## Crystals that contain zinc, with computed longitudinal speed of sound and effective hole mass

For 10 crystals that contain zinc, the longitudinal speed of sound and effective hole mass were calculated with r2SCAN, using the unnamed code, and the results are collected in the following table. Whether all of these crystals can actually be made is not shown by calculations of this kind, and some exist only on paper.

```
crystal      structure  longitudinal speed of sound (km/s)  hole mass (mₑ)
ZnGaCuS3            Cm                                5.52            0.52
ZnS           wurtzite                                5.51            0.50
Mg2Zn2SeS3        P3m1                                5.43            0.47
Zn3CdO4          P-43m                                5.45            0.40
Zn3CdSeS3         Amm2                                4.77            0.40
ZnCd3SeS3         Amm2                                4.24            0.34
Zn3TeS2           P3m1                                4.71            0.29
Zn2HgTe3        P6_3mc                                3.34            0.18
ZnHgSe2             Cm                                3.47            0.14
ZnGeSbP     I2_12_12_1                                4.84            0.10
```

On the whole, a larger effective hole mass is accompanied by a higher longitudinal speed of sound, though some exceptions occur. If ZnCd3SeS3 is compared with ZnGeSbP, the tendency is seen to be reversed. The effective hole mass of ZnCd3SeS3 (0.34 mₑ) is larger than that of ZnGeSbP (0.10 mₑ), whereas its longitudinal speed of sound (4.24 km/s) is lower than that of ZnGeSbP (4.84 km/s). For the 6 crystals that contain sulfur, the longitudinal speed of sound averages 5.03 km/s. The remaining crystals average 4.28 km/s.